### Computed minimum direct gap, ionisation energy and electron affinity, single layers

Listed below are 13 single layers with their minimum direct gap, ionisation energy and electron affinity. All values were calculated with PBE+D4, using VASP. The structures had been relaxed beforehand with PBE+D3(BJ).

```
crystal	minimum direct gap (eV)	ionisation energy (eV)	electron affinity (eV)
AlBr3	4.054	7.013	3.003
Bi3SbTe6	1.164	5.236	4.316
GaTe	1.936	5.318	3.794
BiSbTe3	1.077	5.113	4.227
Sb2Te3	0.963	4.897	4.148
P2Se3	1.982	5.434	3.629
BiBr3	3.139	7.164	4.180
Bi2Te2Se	1.242	5.349	4.444
GaSe	2.134	5.848	3.817
CuTe2Cl	1.053	5.001	4.143
In3Se2S	1.830	6.085	4.363
BiSbS2I2	1.625	5.551	3.931
Bi2Sb2Te3Se3	0.992	5.240	4.524
```

The ionisation energy ranges from 4.897 eV for Sb2Te3 to 7.164 eV for BiBr3. A larger minimum direct gap tends to go with a higher ionisation energy, though not in every case. Not every pair follows the tendency. GaTe has a larger minimum direct gap than BiSbS2I2 (1.936 eV and 1.625 eV), but its ionisation energy is lower (5.318 eV and 5.551 eV). Among the crystals, the 7 that contain tellurium average 5.165 eV in ionisation energy. The others average 6.183 eV.